What follows is a table of 8 crystals that contain niobium with their density of states near the Fermi level and formation energy. None of the values is measured. All were calculated at the rev-vdW-DF2 level using CP2K 2026.2.

| crystal | structure | DOS within 0.2 eV of the Fermi level (states/eV per atom) | formation energy (eV/atom) |
|---|---|---|---|
| Ti2NbMoN4 | P2/m | 0.5 | −1.3997 |
| NbMoSe2S2 | P-6m2 | 0.5 | −0.9387 |
| NbWSe4 | Cm | 0.5 | −0.6841 |
| NbSnSe4 | C2/m | 0.4 | −0.5083 |
| TiNbGa2 | Pmmm | 0.5 | −0.3822 |
| NbAs2 | I4/mmm | 0.5 | −0.3514 |
| TaNbW2 | F-43m | 0.7 | −0.0712 |
| NbSiC2 | P-3m1 | 0.2 | 0.1616 |

Knowing the formation energy of a crystal in this table tells us little about its density of states near the Fermi level. No crystal in the table exceeds NbSiC2 in formation energy, which reaches 0.1616 eV/atom there, and none falls below Ti2NbMoN4, at −1.3997 eV/atom.